**Crystals of the CsCl type: Fermi velocities**

We calculated the Fermi velocities of 10 crystals of the CsCl type with RPBE, using SIESTA 5.4.2. The results are shown in the table below. These calculations did not relax the structures themselves. The structures had already been relaxed with PBEsol. The mean atomic mass is given for reference. It follows from the formula and is not something the calculations produce.

| crystal | mean atomic mass (u) | mean Fermi velocity (×10⁵ m/s) |
|---|---|---|
| TaW | 182 | 7.013 |
| RuRe | 144 | 4.239 |
| FeRh | 79 | 3.075 |
| CaCd | 76 | 7.290 |
| ZrNi | 75 | 4.419 |
| GaNi | 64 | 6.940 |
| MnNi | 57 | 3.290 |
| TiCo | 53 | 3.479 |
| TiNi | 53 | 3.465 |
| AlNi | 43 | 6.878 |

The crystal with the highest Fermi velocity is CaCd (7.290 ×10⁵ m/s), and the one with the lowest Fermi velocity is FeRh (3.075 ×10⁵ m/s). Sorting the crystals by mean atomic mass does not bring any order into the Fermi velocity. In this table, the two properties are not clearly related. CaCd and ZrNi have nearly the same mean atomic mass, 76 u and 75 u, but their Fermi velocity differs clearly: 7.290 ×10⁵ m/s against 4.419 ×10⁵ m/s.